### Results for crystals of space group R-3m: Fermi velocity and density of states near the Fermi level

The table lists Fermi velocity and density of states near the Fermi level for 9 crystals of space group R-3m, calculated with LDA (VWN) in FLEUR. Structure relaxation precedes these calculations and uses r2SCAN. Unlike the other values, the mean atomic mass follows directly from the formula.

```
crystal,mean atomic mass (u),mean Fermi velocity (×10⁵ m/s),DOS within 0.2 eV of the Fermi level (states/eV per atom)
Ag,107.9,13.0,0.28
Al3Ir,68.3,6.3,0.40
InHg,157.7,12.3,0.43
Ga2TeS,74.8,8.4,0.44
In2TeS,97.3,7.1,0.50
TiMoN2,43.0,5.3,0.56
WMoN2,77.0,5.0,0.75
CuIr,127.9,3.7,1.17
PtRu,148.1,4.3,1.42
```

Across the table, Fermi velocities and densities of states near the Fermi level mostly move in opposite directions. Compare Ga2TeS with Al3Ir: the Fermi velocity of Ga2TeS is higher at 8.4 ×10⁵ m/s (against 6.3 ×10⁵ m/s), but its density of states near the Fermi level of 0.44 states/eV per atom is higher than the 0.40 states/eV per atom of Al3Ir.